## Crystals that contain gallium: bulk modulus, volume per atom and Poisson's ratio

This table lists the bulk modulus, volume per atom and Poisson's ratio of 7 crystals that contain gallium. We calculate all values with rVV10 in the unnamed code.

```
crystal,bulk modulus (GPa),volume per atom (Å³),Poisson's ratio
GaInGe2Te6 (P312),28,32.053,0.299
Ga4Te3S (Cm),27,29.319,0.255
GaTlSeS (P-6m2),30,27.163,0.298
Ga2Te2Se (R-3m),42,26.355,0.389
Ga2Se5 (C2/m),24,25.772,0.255
ZnAlGaSiAs4 (I-4),63,23.245,0.239
Ga2S5 (C2/m),25,21.983,0.252
```

A higher Poisson's ratio generally goes with a larger volume per atom in this table. Ga2Te2Se breaks the pattern relative to Ga4Te3S. Its Poisson's ratio is higher (0.389 against 0.255), while its volume per atom is smaller (26.355 Å³ against 29.319 Å³). GaInGe2Te6 has the largest volume per atom in the table, at 32.053 Å³, and Ga2S5 has the smallest, at 21.983 Å³.

Some of these crystals exist only on paper, and the calculations do not show whether all of them can be made.